# Crystals that contain oxygen compared by net spin moment per atom and formation energy

The table lists net spin moment per atom and formation energy for 16 crystals that contain oxygen, all calculated at the PBE level with VASP 6.6.1.

| crystal | structure | net moment per atom (μB) | formation energy (eV/atom) |
|---|---|---|---|
| VIrO3 | R3c | 0.000 | -1.3169 |
| BaZrFe2O6 | R3 | 0.000 | -2.1674 |
| MgFe2O4 | I4_1/amd | 0.000 | -1.6199 |
| ZnFeNiO4 | Imma | 0.000 | -1.1772 |
| Hf2TiNbO8 | I-4m2 | 0.083 | -3.0200 |
| CdCu3O4 | P3m1 | 0.156 | -0.5157 |
| Ca2TiRuO6 | Fm-3m | 0.199 | -2.4352 |
| ZrV3O8 | P-4m2 | 0.250 | -2.5788 |
| Li2ZrNiO4 | C2/m | 0.250 | -2.2005 |
| V3O4 | Fd-3m | 0.311 | -2.0649 |
| Fe3TeO6 | R3 | 0.418 | -1.0684 |
| La2MnNiO6 | Fm-3m | 0.500 | -2.4472 |
| CrAuO2 | R-3m | 0.750 | -1.2878 |
| ScMnO3 | R-3c | 0.800 | -2.4646 |
| Co2HgO3 | Cm | 0.990 | -0.5526 |
| Cr2FeAuO4 | C2/m | 1.125 | -1.2975 |

For these entries, net spin moment per atom and formation energy appear unrelated.